The table below lists the mean nearest-neighbour distance and density of 15 crystals that contain phosphorus, calculated with PBEsol in GPAW 26.7.0. The mean atomic mass is not a result of the calculations. It follows directly from the chemical formula.

```
crystal,mean nearest-neighbour distance (Å),mean atomic mass (u),density (g/cm³)
LuScP2O8 (I-4m2),1.66,34.2,5.1
Ge2SbPO (Cm),2.10,62.8,4.8
ScBP2 (P-3m1),2.24,29.4,3.3
CuGeP2 (I-42d),2.27,49.5,4.4
HgP4 (P4_12_12),2.28,64.9,5.3
Ga3AsP2 (P3m1),2.39,57.7,4.5
Al4P2TeSe (Fmm2),2.47,47.1,3.8
Ga2In2SbAs2P (C2),2.48,84.0,5.3
Ta3NbP4 (C2),2.51,95.0,10.2
SrLiIn3P4 (P-43m),2.56,62.5,4.0
ZrNbP (Pnma),2.58,71.7,7.2
BaPd2AsP (P4/mmm),2.66,91.2,7.3
Rb2MoAsP (Immm),2.76,74.6,4.4
K10Au2As3P (P3m1),2.96,65.0,3.3
Tl2PBr (P4/mmm),3.19,129.9,8.7
```

A higher density mostly goes with a higher mean atomic mass in this table. Compare LuScP2O8 and K10Au2As3P: the density is 5.1 g/cm³ for LuScP2O8 and 3.3 g/cm³ for K10Au2As3P, so LuScP2O8 has the higher density. Its mean atomic mass, however, is lower: 34.2 u against 65.0 u. Why is K10Au2As3P less dense than LuScP2O8 despite its heavier atoms? Its atoms take up more room (33.0 Å³ against 11.0 Å³), and density is mean atomic mass over volume per atom.